The table lists the static permittivity, effective hole mass and isotopically pure lattice thermal conductivity at 300 K of 13 crystals that contain gallium, calculated with PBEsol in VASP 6.6.1.

```
crystal	static relative permittivity	hole mass (mₑ)	lattice thermal conductivity at 300 K, single isotopes (W/(m K))
Y2ScGaN4 (R-3m)	56.19	0.6	4
ScAl2GaN4 (R3m)	32.11	0.7	11
Al2GaN3 (Immm)	25.28	0.7	25
Al2GaAs3 (Imm2)	12.80	0.2	39
Al4GaAs5 (I-4)	12.22	0.2	40
AlGa3P4 (Amm2)	12.15	0.2	52
AlGa2P3 (Imm2)	11.94	0.3	48
GaAlP2 (P3m1)	11.59	0.3	50
ScAl2GaN4 (I-4)	10.50	2.3	48
AlGa2N3 (Imm2)	9.68	0.5	126
Al2GaBN4 (I-4)	9.58	0.6	75
GaAlN2 (Pmc2_1)	9.42	0.6	127
GaAl3N4 (P3m1)	9.03	0.7	153
```

The static permittivity ranged from 9.03 for GaAl3N4 to 56.19 for Y2ScGaN4. On the whole, the isotopically pure lattice thermal conductivity at 300 K and the static permittivity moved in opposite directions: crystals whose isotopically pure lattice thermal conductivity at 300 K was higher mostly had a lower static permittivity. The trend was broken by AlGa3P4 and ScAl2GaN4 (I-4): although the isotopically pure lattice thermal conductivity at 300 K was higher for AlGa3P4 (52 W/(m K)) than for ScAl2GaN4 (I-4) (48 W/(m K)), the static permittivity of AlGa3P4 was higher, at 12.15 against 10.50. For the 3 crystals that contain scandium, the static permittivity averaged 32.93. The other crystals averaged 12.37.